Below are minimum direct gap and electron affinity for 9 films that contain arsenic. Every value comes from r2SCAN calculations done in VASP. The geometries used here come from an earlier relaxation with LDA.

```
crystal            crystal structure    film  minimum direct gap (eV)  electron affinity (eV)
Al2AsP(11-20)                   P3m1   3.9 Å                      2.6                    3.65
Al3As2P(100)                   I-4m2   3.9 Å                      2.5                    3.66
AlGa4As3P2(11-20)                R3m   3.9 Å                      2.2                    3.64
Ga2In2As3P(11-20)                R3m   4.1 Å                      2.1                    3.56
GaAlAs2(010)                      Cm   9.9 Å                      2.0                    3.84
GaIn2AsP2(010)                  Imm2   6.1 Å                      1.2                    4.40
In3As2P(010)                    Imm2  19.0 Å                      1.0                    4.11
In3SbAsP(100)                   Imm2   8.6 Å                      1.0                    3.85
AlGa4As5(010)                     Cm   6.0 Å                      0.9                    4.88
```

As a rule, though with exceptions, the electron affinity is smaller in crystals whose minimum direct gap is larger. Compared with Ga2In2As3P(11-20), Al2AsP(11-20) has a larger minimum direct gap, 2.6 eV against 2.1 eV, and nevertheless a larger electron affinity, 3.65 eV against 3.56 eV. Al2AsP(11-20) has the largest minimum direct gap of the set, 2.6 eV, while the smallest minimum direct gap is that of AlGa4As5(010), 0.9 eV.